The table below lists the elastic constant C12, density and lattice parameter a of 6 crystals of space group I4/mmm that contain calcium, calculated with SevenNet-l3i5 in SevenNet. The column for mean atomic mass follows from each formula and is not an output of the calculations.

| crystal | mean atomic mass (u) | C12 (GPa) | density (g/cm³) | a (Å) |
|---|---|---|---|---|
| CaAg2P2 | 64 | 41.04 | 5.5 | 4.1962 |
| BaCaAs | 84 | 3.72 | 4.2 | 4.8525 |
| Ca5Te4O | 73 | 28.61 | 4.1 | 4.4218 |
| Ca5Se4O | 53 | 36.39 | 3.6 | 4.1289 |
| K2CaF4 | 28 | 10.63 | 2.4 | 4.4537 |
| Ca | 40 | 20.54 | 1.6 | 4.4972 |

At the top of the elastic constant C12 range sits CaAg2P2 with 41.04 GPa. At the bottom is BaCaAs with 3.72 GPa. Elastic constant C12 and lattice parameter a tend to move in opposite directions here, with some exceptions. Compare CaAg2P2 with Ca5Se4O. The elastic constant C12 of CaAg2P2 is higher (41.04 GPa against 36.39 GPa), yet its lattice parameter a (4.1962 Å) is larger than that of Ca5Se4O (4.1289 Å).